We look at 11 crystals of space group P2/m in this table. The formation energy and mean nearest-neighbour distance were calculated with PET-MAD-S 1.6+D3(BJ), using UPET 0.3.1. Unlike the other columns, the mean atomic mass depends only on the formula.

| crystal | formation energy (eV/atom) | mean nearest-neighbour distance (Å) | mean atomic mass (u) |
|---|---|---|---|
| ZrSnS4 | -1.2118 | 2.564 | 56.36 |
| Mo2SeS3 | -0.9909 | 2.422 | 61.18 |
| GeSnS4 | -0.4634 | 2.456 | 53.26 |
| ScSbTeSe2 | -0.9471 | 2.746 | 90.45 |
| ZrPtSn2Se8 | -0.6816 | 2.606 | 96.29 |
| Mo2Se3S | -0.8299 | 2.464 | 76.81 |
| SnPb3I8 | -0.9430 | 3.216 | 146.29 |
| CaMgZn4As4 | -0.6249 | 2.561 | 62.56 |
| CaCdI4 | -1.5379 | 3.032 | 110.01 |
| HfPtSe4 | -0.9015 | 2.573 | 114.91 |
| ZrHfS4 | -1.8994 | 2.546 | 66.33 |

In most cases a larger mean nearest-neighbour distance goes with a higher mean atomic mass. The tendency does not always hold. For ZrSnS4 the mean nearest-neighbour distance is 2.564 Å, for Mo2Se3S it is 2.464 Å. The mean atomic mass of ZrSnS4 is 56.36 u, which is lower than the 76.81 u of Mo2Se3S. SnPb3I8 has the largest mean nearest-neighbour distance in the table, at 3.216 Å. Mo2SeS3 has the smallest mean nearest-neighbour distance, at 2.422 Å. A calculated crystal is not always a real one. Calculations of this kind do not show whether all of these can be made, and some exist only on paper.